For 13 crystals of space group R3m that contain phosphorus I computed the Debye temperature and bulk modulus with PET-OMat-S in UPET 0.3.1, and the results are collected in the table below.

| crystal | elastic Debye temperature (K) | bulk modulus (GPa) |
|---|---|---|
| Al3Ga2As2P3 | 419 | 72.5 |
| Al5As4P | 406 | 70.3 |
| Al4SbAsP2 | 387 | 65.7 |
| Al2In3P5 | 351 | 67.1 |
| Ga8SbAs2P5 | 350 | 64.1 |
| Ga4SbAsP2 | 319 | 58.6 |
| Ga4SbAs2P | 304 | 55.7 |
| AlInSbP | 282 | 52.7 |
| Ga2In3As4P | 262 | 52.1 |
| In4As2PN | 251 | 58.1 |
| In4SbAsP2 | 238 | 46.8 |
| Ga4InSb4P | 237 | 44.8 |
| In5SbAs3P | 226 | 46.1 |

There is a general tendency for the Debye temperature to be higher where the bulk modulus is higher, with some exceptions. The trend breaks for In4As2PN relative to AlInSbP, where a higher bulk modulus (58.1 GPa rather than 52.7 GPa) comes with a Debye temperature that is lower, namely 251 K rather than 282 K. Splitting the table, the 7 crystals that contain indium come to a mean Debye temperature of 264 K, and the others to 364 K. Calculations like these do not tell us whether all of these crystals can actually be made, and some of them exist only on paper.